For 6 films with (11-20) faces that contain sulfur, work function, density of states near the Fermi level and surface energy were calculated with r2SCAN using GPAW. The results are listed below.

```
crystal         crystal structure    film  work function (eV)  DOS within 0.2 eV of the Fermi level (states/eV per atom)  surface energy (J/m²)
Cd2SeS(11-20)                R-3m   5.9 Å                 5.0                                                        0.3                   0.80
NaCu4S4(11-20)              P-3m1   7.5 Å                 4.9                                                        0.3                   0.51
NiS(11-20)                    R3m  18.8 Å                 5.4                                                        0.4                   0.66
Nb2CS(11-20)             P6_3/mmc   8.2 Å                 4.0                                                        0.5                   2.06
Zr2CS(11-20)             P6_3/mmc   8.5 Å                 3.1                                                        0.5                   2.35
NbS(11-20)                WC type   8.2 Å                 4.0                                                        0.8                   1.39
```

The table shows a tendency for surface energy to be higher where density of states near the Fermi level is higher. The tendency does not hold for NbS(11-20) and Zr2CS(11-20). With density of states near the Fermi level values of 0.8 states/eV per atom and 0.5 states/eV per atom, the surface energy of NbS(11-20) is lower: 1.39 J/m² against 2.35 J/m².